For 11 yttrium-doped crystals that contain oxygen, the substitution energy and change in volume per atom were determined by calculation. The method was MACE-MPA-0 and the code was MACE.

| crystal | crystal structure | defect | substitution energy (eV) | change in volume (%) |
|---|---|---|---|---|
| ZrHf3O8 | Pmm2 | Y-doped, cell of 24 atoms | 2.11 | 4.1 |
| Hf2SiSnO8 | I-4m2 | Y-doped, cell of 24 atoms | 2.14 | 4.0 |
| SrTiO3 | I4/mcm | Y-doped, cell of 40 atoms | 1.94 | 3.8 |
| HfSnO4 | Cmmm | Y-doped, cell of 24 atoms | 2.36 | 3.2 |
| HfO2 | P4_2/nmc | Y-doped, cell of 24 atoms | 2.03 | 3.1 |
| ZrO2 | Pca2_1 | Y-doped, cell of 24 atoms | 1.19 | 3.0 |
| ScTaO4 | P2/c | Y-doped, cell of 24 atoms | −0.12 | 2.6 |
| Zr3HfO8 | P-4m2 | Y-doped, cell of 48 atoms | 1.04 | 1.4 |
| LuPO4 | I4_1/amd | Y-doped, cell of 36 atoms | 0.20 | 1.0 |
| BaTiO3 | P4mm | Y-doped, cell of 40 atoms | −1.08 | −0.6 |
| LaMg2TaO6 | R-3 | Y-doped, cell of 40 atoms | −0.29 | −1.3 |

Values of the change in volume per atom range from −1.3 % for Y-doped LaMg2TaO6 to 4.1 % for Y-doped ZrHf3O8. A higher substitution energy is, for the most part, accompanied by a larger change in volume per atom.

One exception is Y-doped HfSnO4 relative to Y-doped ZrHf3O8. The substitution energy is 2.36 eV for Y-doped HfSnO4 and 2.11 eV for Y-doped ZrHf3O8, but the change in volume per atom of Y-doped HfSnO4, 3.2 %, is smaller than the 4.1 % of Y-doped ZrHf3O8. Among the 5 crystals that contain hafnium, the mean change in volume per atom is 3.2 %. The remaining crystals have a mean of 1.4 %. Energies are quoted for neutral defects, with the pure elements serving as the reference for exchanged atoms.